## Results for films that contain sulfur: mean nearest-neighbour distance, band gap and ionisation energy

Listed below are 10 films that contain sulfur with their mean nearest-neighbour distance, band gap and ionisation energy. All values were calculated with LDA, using VASP 6.6.1.

\begin{tabular}{lrrrrr}
\hline
crystal & crystal structure & film & mean nearest-neighbour distance (Å) & band gap (eV) & ionisation energy (eV) \\
\hline
Pb5SeS4(110) & I4/mmm & 8.8 Å & 2.859 & 0.7 & 4.6 \\
Pb2SeS(11-20) & R3m & 8.4 Å & 2.743 & 1.0 & 4.8 \\
PbS(001) & rock salt & 11.7 Å & 2.717 & 1.0 & 4.6 \\
Mg3ZnS4(110) & P4/mmm & 12.7 Å & 2.484 & 1.2 & 5.4 \\
Mg4Se3S(11-20) & R3m & 6.2 Å & 2.449 & 2.6 & 6.1 \\
MgZn2TeS2(010) & – & 12 Å, Te at the surface & 2.342 & 1.1 & 4.7 \\
MgZn2SeS2(010) & – & 12 Å, Se at the surface & 2.314 & 2.1 & 5.8 \\
MgZn2S3(010) & Cc & 17.2 Å & 2.297 & 2.6 & 6.2 \\
ZnS(11-20) & R3m & 3.7 Å & 2.216 & 3.0 & 6.4 \\
Au4S3O3(100) & C2 & 8.6 Å & 2.072 & 0.3 & 6.2 \\
\hline
\end{tabular}

Pb5SeS4(110) has the largest mean nearest-neighbour distance in the table, at 2.859 Å, and Au4S3O3(100) the smallest, at 2.072 Å. Broadly, as the mean nearest-neighbour distance rises here, the ionisation energy falls. Not every pair follows the tendency. Mg3ZnS4(110) has a larger mean nearest-neighbour distance than MgZn2TeS2(010) (2.484 Å and 2.342 Å), but its ionisation energy is higher (5.4 eV and 4.7 eV). The mean nearest-neighbour distance hardly differs between MgZn2TeS2(010) and MgZn2SeS2(010), 2.342 Å and 2.314 Å. Their ionisation energy does: 4.7 eV and 5.8 eV.